Using Quantum ESPRESSO 7.5 with PBEsol, the minimum direct gap, Young's modulus, volume per atom and minimum optical phonon frequency were calculated for each of 11 crystals that contain antimony, and the table records the results.

| crystal | structure | minimum direct gap (eV) | Young's modulus (GPa) | volume per atom (Å³) | min. optical phonon at Γ (cm⁻¹) |
|---|---|---|---|---|---|
| B3SbAsP | Imm2 | 0.472 | 272.3 | 14.2 | 137.50 |
| B3SbAs2 | P3m1 | 1.544 | 253.2 | 15.0 | 98.23 |
| ZrCoSb | half-Heusler | 1.770 | 217.2 | 18.2 | 209.41 |
| TiCoSb | half-Heusler | 1.810 | 210.2 | 16.4 | 238.67 |
| YNiSb | half-Heusler | 1.271 | 155.8 | 20.5 | 172.82 |
| SrSb2O6 | P-31m | 3.233 | 121.3 | 14.6 | 124.10 |
| AlGa2SbAs2 | Imm2 | 0.409 | 92.3 | 24.7 | 59.03 |
| LaPtSb | half-Heusler | 0.277 | 90.1 | 25.8 | 93.18 |
| Al4Sb3As | P3m1 | 0.268 | 76.3 | 27.5 | 40.07 |
| AlIn2SbP2 | I-4m2 | 0.377 | 74.9 | 26.2 | 42.26 |
| K3Sb | Fm-3m | 0.882 | 20.3 | 36.3 | 63.88 |

Crystals with a higher Young's modulus mostly had a smaller volume per atom, though the tendency was not strict. This did not hold for ZrCoSb and SrSb2O6. Although the Young's modulus was higher for ZrCoSb (217.2 GPa) than for SrSb2O6 (121.3 GPa), the volume per atom of ZrCoSb (18.2 Å³) was larger than that of SrSb2O6 (14.6 Å³).